# Crystals that contain rubidium: longitudinal speed of sound, Debye temperature, shear modulus and volume per atom

The longitudinal speed of sound, Debye temperature, shear modulus and volume per atom listed here for 13 crystals that contain rubidium are calculated values. We obtained them with PBE in GPAW 26.7.0.

```
crystal            structure  longitudinal speed of sound (km/s)  elastic Debye temperature (K)  shear modulus (GPa)  volume per atom (Å³)
CsRbAu2              Heusler                                1.73                          94.65                    6                39.672
RbKAu2               Heusler                                1.92                         109.83                    7                34.772
CsRb3I2Br2            I4/mmm                                2.26                         111.82                    5                50.508
Rb3I2Br                P-3m1                                2.27                         114.01                    5                49.261
Rb2Te           antifluorite                                2.46                         117.57                    6                52.816
RbHgBr3     cubic perovskite                                2.66                         130.50                    8                36.062
CsRbCl2O6                R3m                                2.22                         148.39                    5                21.273
CsRbGeF6               F-43m                                2.71                         171.17                    7                20.225
RbCl               CsCl type                                3.02                         174.12                    9                31.866
Rb2SnF6                P-3m1                                2.85                         187.58                    9                18.215
RbKH2                   R-3m                                3.50                         239.86                   10                25.062
RbVF3       cubic perovskite                                5.18                         383.76                   35                15.119
RbNiF3      cubic perovskite                                5.16                         396.30                   40                14.037
```

The largest volume per atom here is that of Rb2Te, 52.816 Å³, and the smallest is that of RbNiF3, 14.037 Å³. The Debye temperature and the volume per atom mostly move in opposite directions: a higher Debye temperature usually comes with a smaller volume per atom.

Rb2Te and CsRbAu2 are an example where the tendency fails: the Debye temperature of Rb2Te is higher (117.57 K against 94.65 K), and still its volume per atom, 52.816 Å³, is larger than the 39.672 Å³ found for CsRbAu2. Compare Rb3I2Br with RbKAu2 as well: Rb3I2Br has the higher Debye temperature of the two, 114.01 K against 109.83 K, and still its volume per atom, 49.261 Å³, is larger than the 34.772 Å³ found for RbKAu2. On average, the volume per atom is 16.899 Å³ for the 4 crystals that contain fluorine, and 37.921 Å³ for the rest. A nearly equal Debye temperature does not mean a similar volume per atom. RbKAu2 has 109.83 K and 34.772 Å³, CsRb3I2Br2 has 111.82 K and 50.508 Å³.